The 14 crystals of space group I4/mmm in the table are listed with their minimum optical phonon frequency and density. These were obtained from calculations with PET-OMAD-S in UPET.

```
crystal    min. optical phonon at Γ (cm⁻¹)  density (g/cm³)
Sc3B2N5                            -671.80              3.8
Ca2HgH6                            -396.63              4.9
YGaIn2N4                           -222.08              7.5
Ta2Nb2CN3                          -152.26             11.7
SrZn2Ag2                             53.75              6.9
Ta8Au                                67.17             17.3
W4Mo3                                77.13             15.6
W2Ge3                                84.44             13.0
SrPd2P2                              88.45              7.0
LaScSi                               92.26              4.8
ZrAl3                               126.37              4.2
TaPd2                               127.00             14.1
ZrAg2                               141.83              9.3
LaC2                                173.36              5.4
```

The density ranges from 3.8 g/cm³ for Sc3B2N5 to 17.3 g/cm³ for Ta8Au. Sorting by the density does not give any clear pattern in the minimum optical phonon frequency. For the 3 crystals that contain tantalum, the density averages 14.4 g/cm³, compared with 7.5 g/cm³ for all others. Convention: a minus sign on a phonon frequency marks it as imaginary. Any such value means that the structure, as given, is not stable.